### Calculated ionisation energy, minimum direct gap and electron affinity for films with (111) faces

For 12 films with (111) faces we now have ionisation energy, minimum direct gap and electron affinity, calculated at the r2SCAN level in VASP. They are all in the table. All geometries had been relaxed with PBEsol before this step.

```
crystal        crystal structure                              film  ionisation energy (eV)  minimum direct gap (eV)  electron affinity (eV)
Cu2O(111)                  Pn-3m                             9.8 Å                   4.859                      0.7                    4.12
Si3F(111)                      –   9 Å, H-capped, F at the surface                   6.900                      1.6                    5.79
Si3Br(111)                     –  9 Å, H-capped, Br at the surface                   5.541                      1.8                    4.44
Si(111)                  diamond                   6.3 Å, H-capped                   5.077                      2.4                    3.43
Cs2GeCl6(111)              Fm-3m                            17.7 Å                   6.872                      2.7                    4.17
Ca2OsH6(111)               Fm-3m                            12.4 Å                   3.920                      3.1                    0.79
C(111)                   diamond                  10.3 Å, H-capped                   3.638                      3.2                    0.44
CaICl(111)                     –             8 Å, I at the surface                   7.431                      5.0                    2.67
CaClF(111)                     –             8 Å, F at the surface                   6.549                      5.7                    1.09
Sr3Cl2F4(111)                  –           10 Å, Cl at the surface                   8.999                      6.0                    3.03
SrF2(111)               fluorite                            16.6 Å                   8.150                      7.4                    0.83
CaF2(111)               fluorite                             6.2 Å                   8.473                      7.7                    0.94
```

In most cases the crystal with the larger electron affinity has the smaller minimum direct gap. Compare Sr3Cl2F4(111) with Ca2OsH6(111): electron affinity is 3.03 eV and 0.79 eV, minimum direct gap is 6.0 eV and 3.1 eV. So Sr3Cl2F4(111) has the larger electron affinity but the larger minimum direct gap. The electron affinity runs from 0.44 eV for C(111) up to 5.79 eV for Si3F(111).